Calculated here with PBE in VASP 6.6.1: densities of 11 crystals that contain lithium, one row per crystal. Mean atomic mass comes from the chemical formula, not from the calculations.

```
crystal	structure	mean atomic mass (u)	density (g/cm³)
LiH5	P6mm	2	0.521
Li2ZrP2	I4/mmm	33	3.741
Li2GeAs2	I4/mmm	47	4.236
LiBe4	Im-3m	9	1.211
Li3Mg3H2	R-3m	12	1.140
LiF	P4_2/ncm	13	1.983
Li3SeF	P4mm	24	1.884
Li2Se3	P-3m1	50	3.849
Li4In	Im-3m	29	1.950
LiGeBr3	cubic perovskite	64	3.163
LiCl	Pmmm	21	0.990
```

The highest density in the table belongs to Li2GeAs2 (4.236 g/cm³), the lowest density to LiH5 (0.521 g/cm³). On the whole, mean atomic mass and density rise together. Where the mean atomic mass is higher, the density is mostly higher too. Compared with LiF, Li3SeF has a higher mean atomic mass, 24 u against 13 u, and nevertheless a lower density, 1.884 g/cm³ against 1.983 g/cm³. For Li3SeF the atoms weigh more on average, yet the density is lower than for LiF. They take up more room: 20.9 Å³ per atom against 10.9 Å³.